Below are Young's modulus and volume per atom of 21 crystals that contain sulfur. All values come from MACE-MPA-0+D3(BJ) calculations run in MACE.

```
crystal        structure  Young's modulus (GPa)  volume per atom (Å³)
In6Te2Se3S            Cm                     32                  31.4
In8Te2Se5S            Pm                     34                  31.2
Bi4Te3Se2S            Pm                     38                  30.9
Zn3Hg3Te5S          P3m1                     35                  30.3
AlIn7Te2Se3S3       P3m1                     35                  29.3
BiAsTe2S             R3m                     30                  28.8
Cd3Hg3Se5S          P3m1                     29                  28.7
In4SeS3            P-3m1                     54                  28.0
Cd3Hg2SeS4           R3m                     34                  26.3
In2CdSeS3             P1                     46                  26.3
Bi3SbS6             R-3m                     42                  25.3
In2SeS               P-1                     48                  24.9
Hf4TeSe6S           P3m1                     56                  24.7
Ga3InSe2S2          P3m1                     56                  24.7
CaSn3SeS3         P4/mmm                     56                  24.6
ZnCd4HgS6             Pm                     42                  24.3
ThS3              P2_1/m                     49                  24.3
NaLiY2S4             P-1                     86                  20.6
LuBiS2O           P4/nmm                     62                  20.6
WMoSe2S2            P3m1                     90                  19.1
La4C4SO3              Cm                     52                  19.0
```

Of all entries, WMoSe2S2 has the highest Young's modulus at 90 GPa, while Cd3Hg3Se5S has the lowest at 29 GPa. The Young's modulus tends to fall as the volume per atom rises, with some exceptions. The comparison between In4SeS3 and ZnCd4HgS6 breaks the pattern. The volume per atom is 28.0 Å³ for In4SeS3 and 24.3 Å³ for ZnCd4HgS6, but the Young's modulus of In4SeS3, 54 GPa, is higher than the 42 GPa found for ZnCd4HgS6. The volume per atom of WMoSe2S2 is 19.1 Å³, that of La4C4SO3 is 19.0 Å³, nearly the same. The Young's modulus is 90 GPa for WMoSe2S2 but 52 GPa for La4C4SO3.